# Table of minimum direct gap, surface energy and ionisation energy for films with (010) faces that contain phosphorus

Calculated values of minimum direct gap, surface energy and ionisation energy are given for 12 films with (010) faces that contain phosphorus. All calculations were carried out in Quantum ESPRESSO at the PBEsol level.

```json
[
  {"crystal": "Al4GaAsP4(010)", "crystal structure": "Cm", "film": "7.8 Å", "minimum direct gap (eV)": 1.45, "surface energy (J/m²)": 0.9, "ionisation energy (eV)": 5.609},
  {"crystal": "Al3Ga2As3P2(010)", "crystal structure": "Cm", "film": "5.9 Å", "minimum direct gap (eV)": 0.64, "surface energy (J/m²)": 0.9, "ionisation energy (eV)": 5.376},
  {"crystal": "AlBPN(010)", "crystal structure": "Cm", "film": "7.7 Å", "minimum direct gap (eV)": 0.51, "surface energy (J/m²)": 0.8, "ionisation energy (eV)": 4.528},
  {"crystal": "Al2GaAsP2(010)", "crystal structure": "Imm2", "film": "3.9 Å", "minimum direct gap (eV)": 1.92, "surface energy (J/m²)": 0.7, "ionisation energy (eV)": 5.629},
  {"crystal": "Ga6As5P(010)", "crystal structure": "Cm", "film": "17.9 Å", "minimum direct gap (eV)": 0.98, "surface energy (J/m²)": 0.7, "ionisation energy (eV)": 4.927},
  {"crystal": "In3SbP2(010)", "crystal structure": "Imm2", "film": "19.3 Å", "minimum direct gap (eV)": 0.31, "surface energy (J/m²)": 0.7, "ionisation energy (eV)": 4.592},
  {"crystal": "Al3Ga3Sb2As3P(010)", "crystal structure": "Cm", "film": "12.3 Å", "minimum direct gap (eV)": 1.05, "surface energy (J/m²)": 0.7, "ionisation energy (eV)": 4.942},
  {"crystal": "GaInAsP(010)", "crystal structure": "Pm", "film": "10.2 Å", "minimum direct gap (eV)": 0.93, "surface energy (J/m²)": 0.6, "ionisation energy (eV)": 5.068},
  {"crystal": "Mg2Be4P3N(010)", "crystal structure": "Cm", "film": "3.5 Å", "minimum direct gap (eV)": 2.44, "surface energy (J/m²)": 0.6, "ionisation energy (eV)": 5.382},
  {"crystal": "GaIn2As2P(010)", "crystal structure": "Imm2", "film": "8.3 Å", "minimum direct gap (eV)": 0.80, "surface energy (J/m²)": 0.6, "ionisation energy (eV)": 4.893},
  {"crystal": "Al3GaSb3P(010)", "crystal structure": "Cm", "film": "4.2 Å", "minimum direct gap (eV)": 1.56, "surface energy (J/m²)": 0.5, "ionisation energy (eV)": 5.239},
  {"crystal": "Ga4InSb4P(010)", "crystal structure": "Cm", "film": "4.3 Å", "minimum direct gap (eV)": 1.23, "surface energy (J/m²)": 0.5, "ionisation energy (eV)": 4.952}
]
```

The largest minimum direct gap in the table is found for Mg2Be4P3N(010) (2.44 eV), the smallest for In3SbP2(010) (0.31 eV). In general, a larger minimum direct gap goes with a higher ionisation energy in this table, although the relation does not hold for every pair. Against this tendency, the ionisation energy of Al3Ga3Sb2As3P(010) (4.942 eV) is lower than that of Al3Ga2As3P2(010) (5.376 eV), even though the minimum direct gap of Al3Ga3Sb2As3P(010) (1.05 eV) is larger than that of Al3Ga2As3P2(010) (0.64 eV).